Table: change in volume per atom, distance to the site's neighbours and maximum gap near the Fermi level of point defects in crystals that contain aluminium

Calculated values of change in volume per atom, distance to the site's neighbours and maximum gap near the Fermi level for 10 point defects in crystals that contain aluminium are given below. All runs used PBE in VASP 6.6.1.

| crystal | crystal structure | defect | change in volume (%) | mean distance to neighbours (Å) | max. gap near the Fermi level (eV) |
|---|---|---|---|---|---|
| Al5SbAs4 | R3m | C-doped, cell of 30 atoms | -4.514 | 2.032 | 0.67 |
| Al7Sb3As4 | R3m | Se-doped, cell of 42 atoms | -0.747 | 2.588 | 0.26 |
| Al3InAs4 | P-43m | Si-doped, cell of 32 atoms | 0.047 | 2.481 | 1.06 |
| Al2InN3 | Cm | Co-doped, cell of 36 atoms | 0.377 | 1.987 | 0.66 |
| Sc3Al2N5 | R-3m | 20% O | 0.574 | 2.251 | 0.86 |
| AlAgO2 | R-3m | Mg-doped, cell of 28 atoms | 1.027 | 2.069 | 1.58 |
| AlAgSe2 | I-42d | Hg-doped, cell of 32 atoms | 1.756 | 2.673 | 0.89 |
| AlN | rock salt | 12.5% C | 2.066 | 2.050 | 3.51 |
| MgAlGaO4 | R3m | Ge-doped, cell of 28 atoms | 2.264 | 2.186 | 1.42 |
| CsAlO2 | Fd-3m | Hg-doped, cell of 32 atoms | 4.418 | 2.194 | 2.79 |

The largest change in volume per atom in the table was found for Hg-doped CsAlO2, at 4.418 %. The smallest change in volume per atom was that of C-doped Al5SbAs4, at -4.514 %. The table showed a tendency for the maximum gap near the Fermi level to be larger in crystals whose change in volume per atom was larger. One case ran the other way: Sc3Al2N5 with 20% O, with the larger change in volume per atom (0.574 % against 0.047 % for Si-doped Al3InAs4), had a maximum gap near the Fermi level of 0.86 eV, smaller than the 1.06 eV of Si-doped Al3InAs4.